Computed with LDA (SIESTA): degree of spin polarisation near the Fermi level and net spin moment per atom for 9 crystals that contain copper. Geometries come from an earlier relaxation with PBE. The mean atomic mass needs no calculation, just the formula.

| crystal | structure | degree of spin polarisation (%) | net moment per atom (μB) | mean atomic mass (u) |
|---|---|---|---|---|
| CoCu | Cmmm | 68 | 0.785 | 61 |
| CoCu | P-3m1 | 46 | 0.774 | 61 |
| CoCu | WC type | 69 | 0.770 | 61 |
| CoNiCu | P3m1 | 68 | 0.708 | 60 |
| Co2Cu4PdPt | P4mm | 53 | 0.476 | 84 |
| CoCu2Ag | C2/m | 64 | 0.380 | 73 |
| Ni2Cu | CdI2 type | 68 | 0.291 | 60 |
| CoCu2Ag3 | P4mm | 63 | 0.252 | 85 |
| NiCuIr | P3m1 | 16 | 0.201 | 105 |

CoCu (WC type) tops the table in degree of spin polarisation near the Fermi level with 69 %, while NiCuIr sits at the bottom with 16 %. The degree of spin polarisation near the Fermi level and the mean atomic mass tend to move in opposite directions: higher degree of spin polarisation near the Fermi level, lower mean atomic mass. An exception: CoCu (WC type) has a higher degree of spin polarisation near the Fermi level than CoNiCu (69 %, 68 %), and still its mean atomic mass is higher (61 u, 60 u).